### Table of formation energies: crystals that contain aluminium

This table covers 8 crystals that contain aluminium. Their formation energies come from PBE calculations run in VASP. Unlike the other columns, the mean atomic mass follows directly from the formula.

```
crystal         structure  mean atomic mass (u)  formation energy (eV/atom)
AlInB2Sb4           P-4m2                  81.3                        0.34
Al3Co2CuW2           Pmmm                  78.8                        0.00
AlAg              WC type                  67.4                       -0.05
Ba4SrAl9              R3m                  62.8                       -0.23
Sr5Al9               R-3m                  48.6                       -0.26
NbAl8CuRh2           Cmmm                  48.2                       -0.32
Al2Ru        antifluorite                  51.7                       -0.32
Al2Ga2Se3S3            P1                  52.7                       -0.78
```

The formation energy and the mean atomic mass mostly rise together across the table. Compare Sr5Al9 with Al2Ga2Se3S3: the formation energy is -0.26 eV/atom against -0.78 eV/atom, while the mean atomic mass is 48.6 u against 52.7 u, so Sr5Al9 has the lower mean atomic mass despite the higher formation energy. The highest formation energy in the table belongs to AlInB2Sb4, at 0.34 eV/atom, and the lowest to Al2Ga2Se3S3, at -0.78 eV/atom.